## Distance to the site's neighbours, density of states near the Fermi level and maximum atomic spin moment calculated for point defects in crystals that contain antimony

The table below lists the distance to the site's neighbours, density of states near the Fermi level and maximum atomic spin moment of 9 point defects in crystals that contain antimony, all calculated with PBEsol in VASP 6.6.1.

<table>
<tr><th>crystal</th><th>crystal structure</th><th>defect</th><th>mean distance to neighbours (Å)</th><th>DOS within 0.4 eV of the Fermi level (states/eV per atom)</th><th>max. spin moment of an atom (μB)</th></tr>
<tr><td>FeSb2</td><td>I4/mcm</td><td>Zn-doped, cell of 24 atoms</td><td>2.85</td><td>0.81</td><td>1.74</td></tr>
<tr><td>Na2Mn2SbAs</td><td>P4mm</td><td>25% Cu</td><td>2.76</td><td>0.59</td><td>3.51</td></tr>
<tr><td>Cu2Sb</td><td>P4/nmm</td><td>Fe-doped, cell of 24 atoms</td><td>2.66</td><td>0.37</td><td>1.87</td></tr>
<tr><td>MnPtSb</td><td>half-Heusler</td><td>Ga-doped, cell of 24 atoms</td><td>2.60</td><td>0.33</td><td>3.79</td></tr>
<tr><td>InFe2Sb</td><td>P-6m2</td><td>16.7% P</td><td>2.59</td><td>0.82</td><td>2.31</td></tr>
<tr><td>NiSb</td><td>NiAs type</td><td>6.25% Fe</td><td>2.56</td><td>0.54</td><td>0.77</td></tr>
<tr><td>Mn2CoNiSb2</td><td>R3m</td><td>Bi-doped, cell of 24 atoms</td><td>2.56</td><td>0.42</td><td>3.43</td></tr>
<tr><td>MnNiSb</td><td>half-Heusler</td><td>12.5% Ge</td><td>2.45</td><td>0.30</td><td>3.62</td></tr>
<tr><td>NbCoSb</td><td>half-Heusler</td><td>As-doped, cell of 24 atoms</td><td>2.35</td><td>1.01</td><td>0.17</td></tr>
</table>

Ga-doped MnPtSb gave the largest maximum atomic spin moment of all the crystals listed (3.79 μB), and As-doped NbCoSb gave the smallest maximum atomic spin moment (0.17 μB). A larger maximum atomic spin moment tended to go with a lower density of states near the Fermi level in this set.

The tendency did not hold for Na2Mn2SbAs with 25% Cu and Fe-doped Cu2Sb. Although the maximum atomic spin moment of Na2Mn2SbAs with 25% Cu was larger (3.51 μB, compared with 1.87 μB), its density of states near the Fermi level came out higher (0.59 states/eV per atom, compared with 0.37 states/eV per atom). The 4 crystals that contain manganese had a mean maximum atomic spin moment of 3.59 μB, against 1.37 μB for the remaining crystals.